## Crystals of space group P3m1 that contain arsenic: lattice parameters a

For 8 crystals of space group P3m1 that contain arsenic, the lattice parameters a were calculated with PBEsol+D3 using SIESTA 5.4.2. The results are given below. The column of mean atomic mass follows from composition alone.

| crystal | mean atomic mass (u) | a (Å) |
|---|---|---|
| Al2BiAs | 84.5 | 4.2283 |
| GaInAs2 | 83.6 | 4.1395 |
| AlGa2As3 | 65.2 | 4.0080 |
| In2SbAs | 106.6 | 4.4447 |
| Al2SbAs | 62.7 | 4.1738 |
| Al2InAs3 | 65.6 | 4.1093 |
| Ga2SbAs | 84.0 | 4.1578 |
| Al2GaAs3 | 58.1 | 4.0098 |

The mean atomic mass is mostly higher where the lattice parameter a is larger, though not in every case. The tendency does not hold for Al2SbAs and GaInAs2. The lattice parameter a of Al2SbAs is larger, 4.1738 Å against 4.1395 Å, but its mean atomic mass, 62.7 u, is lower than that of GaInAs2, 83.6 u.